Below are the electron affinity and band gap of 9 films that contain nitrogen. They were calculated with vdW-DF-cx. The program was SIESTA 5.4.2. The geometries come from an earlier relaxation with PBEsol, a separate method.

| crystal | crystal structure | film | electron affinity (eV) | band gap (eV) |
|---|---|---|---|---|
| InN(11-20) | wurtzite | 5.3 Å | 4.707 | 0.435 |
| Ga3AsPN(010) | Cm | 5.5 Å | 4.584 | 0.647 |
| ZnGeN2(010) | Pna2_1 | 12.8 Å | 4.176 | 1.739 |
| GaN(10-10) | wurtzite | 8.3 Å | 3.966 | 1.691 |
| Si3N4(0001) | P6_3/m | 7.3 Å | 3.937 | 1.807 |
| GaBSbN(11-20) | P3m1 | 3.4 Å | 3.150 | 1.514 |
| Ga2PN(11-20) | R3m | 3.5 Å | 3.120 | 2.450 |
| Y2Sc3N5(110) | I4/mmm | 4.7 Å | 2.421 | 0.398 |
| NbNO(010) | P2_1/c | 5.0 Å | 2.151 | 1.015 |

The electron affinity does not follow the band gap in any clear way here. The electron affinity ranges from 2.151 eV for NbNO(010) to 4.707 eV for InN(11-20).